## Exercise: comparing elastic constant C11, effective hole mass and refractive index across crystals that contain sulfur

Here we look at 11 crystals that contain sulfur. Their elastic constant C11, effective hole mass and refractive index were calculated with PBEsol, using the unnamed plane-wave code, and are collected in the table.

| crystal | structure | C11 (GPa) | hole mass (mₑ) | long-wavelength refractive index |
|---|---|---|---|---|
| LiCSN | R3m | 17.0 | 1.36 | 1.6 |
| NaAlS2 | I-42d | 81.9 | 0.74 | 2.0 |
| NaInS2 | I-42d | 58.1 | 0.64 | 2.2 |
| Mg6Se5S | R3 | 71.0 | 0.57 | 2.2 |
| NaGaS2 | I-42d | 78.7 | 0.62 | 2.2 |
| Sr3SeS2 | P-3m1 | 91.4 | 0.51 | 2.2 |
| KInS2 | I4/mcm | 47.9 | 0.98 | 2.3 |
| Mg2Zn3SeS4 | R3m | 102.6 | 0.42 | 2.3 |
| ZnBeS2 | I-42d | 132.6 | 0.59 | 2.4 |
| Zn5Cd2S7 | R3m | 107.8 | 0.52 | 2.5 |
| AlGaAg2S4 | I-4 | 94.7 | 0.52 | 2.6 |

- If we order the crystals by effective hole mass, the elastic constant C11 mostly falls along the list.
- Check ZnBeS2 and Sr3SeS2 for yourself. ZnBeS2 has the larger effective hole mass (0.59 mₑ, against 0.51 mₑ for Sr3SeS2), yet its elastic constant C11 (132.6 GPa) is higher than that of Sr3SeS2 (91.4 GPa).
- The 3 crystals that contain zinc have a mean elastic constant C11 of 114.3 GPa. The others have a mean of 67.6 GPa.